We consider 10 crystals with the wurtzite structure. Their transverse speed of sound, formation energy, elastic constant C44 and elastic constant C12 were calculated at the PBE level with CP2K 2026.2 and are listed in the table.

```
crystal	transverse speed of sound (km/s)	formation energy (eV/atom)	C44 (GPa)	C12 (GPa)
CdO	1.72	-1.0085	18.2	83.6
InSb	1.88	-0.1262	15.7	26.3
InAs	2.12	-0.2447	20.2	35.6
ZnSe	2.29	-0.6995	22.3	42.3
ZnS	2.85	-0.8106	27.4	52.0
SiSn	2.98	0.1877	30.9	30.5
AlAs	3.31	-0.4828	32.7	43.5
SiGe	3.84	0.0592	45.0	38.3
AlP	4.51	-0.6591	38.6	54.7
BP	7.47	-0.4561	136.0	55.1
```

- The formation energy ranges from −1.0085 eV/atom for CdO to 0.1877 eV/atom for SiSn.
- Crystals with a higher elastic constant C12 tend to have a lower formation energy, although the trend is not strict.
- Compared with ZnSe, BP has a higher elastic constant C12 (55.1 GPa versus 42.3 GPa) but a formation energy that is higher (−0.4561 eV/atom versus −0.6995 eV/atom), contrary to the general tendency.